Minimum optical phonon frequency, mean nearest-neighbour distance, elastic constant C11 and effective electron mass in crystals of space group P3m1 that contain phosphorus

The table lists the minimum optical phonon frequency, mean nearest-neighbour distance, elastic constant C11 and effective electron mass of 7 crystals of space group P3m1 that contain phosphorus. All values were calculated with PBEsol in VASP 6.6.1.

| crystal | min. optical phonon at Γ (cm⁻¹) | mean nearest-neighbour distance (Å) | C11 (GPa) | electron mass (mₑ) |
|---|---|---|---|---|
| AlGaTlP3 | 44.20 | 2.39 | 131.73 | 0.071 |
| Zn2PI | 46.75 | 2.40 | 97.98 | 0.178 |
| Ga3In3AsP5 | 35.09 | 2.42 | 127.79 | 0.057 |
| Al2GaIn3P6 | 37.13 | 2.43 | 132.05 | 0.130 |
| Al4Ga2As5P | 41.02 | 2.43 | 133.80 | 0.098 |
| LuAlP2 | 53.46 | 2.43 | 93.87 | 0.477 |
| Mg3SbP | 108.72 | 2.70 | 80.96 | 0.247 |

In most cases a higher minimum optical phonon frequency goes with a lower elastic constant C11. This is a tendency, not a law. Compare Al4Ga2As5P and Ga3In3AsP5. The minimum optical phonon frequency of Al4Ga2As5P is higher: 41.02 cm⁻¹ against 35.09 cm⁻¹. But its elastic constant C11 is higher: 133.80 GPa against 127.79 GPa. Al4Ga2As5P has the highest elastic constant C11 in the table, 133.80 GPa. Mg3SbP has the lowest elastic constant C11, 80.96 GPa.